What follows is a table of density, formation energy and volume per atom for 12 crystals of space group P-3m1, computed with PET-OMAD-S in UPET 0.3.1. Unlike the other columns, the mean atomic mass follows from the formula alone.

```
crystal,density (g/cm³),mean atomic mass (u),formation energy (eV/atom),volume per atom (Å³)
Y3InAg2,6.927,99.55,-0.4183,23.864
Y2GaN3,6.356,48.26,-1.2398,12.609
Cs2BrCl,3.632,95.29,-1.9484,43.561
ScNbTe2,7.324,98.27,-0.6693,22.280
ZnPtSn2,9.958,124.47,-0.3601,20.756
BaMg2As2,4.208,67.16,-0.9372,26.501
Cu5AgSn6,8.327,94.82,-0.0492,18.909
Ta3WN4,15.511,97.84,-1.0456,10.474
Li3YBi2,6.651,87.95,-0.7231,21.959
CsRb2I3,4.425,114.09,-1.6096,42.812
Y3In2Ag,6.745,100.70,-0.4733,24.791
Cd3Pd2,9.524,110.01,-0.2954,19.182
```

Mostly, the crystals with a higher density show a smaller volume per atom. Compare ScNbTe2 with Y2GaN3: ScNbTe2 has the higher density, 7.324 g/cm³ against 6.356 g/cm³, while its volume per atom of 22.280 Å³ is larger than the 12.609 Å³ of Y2GaN3. With a mean atomic mass of 98.27 u against 48.26 u, the atoms of ScNbTe2 are heavier than those of Y2GaN3. That alone explains why ScNbTe2 ends up denser even though each atom takes up more room.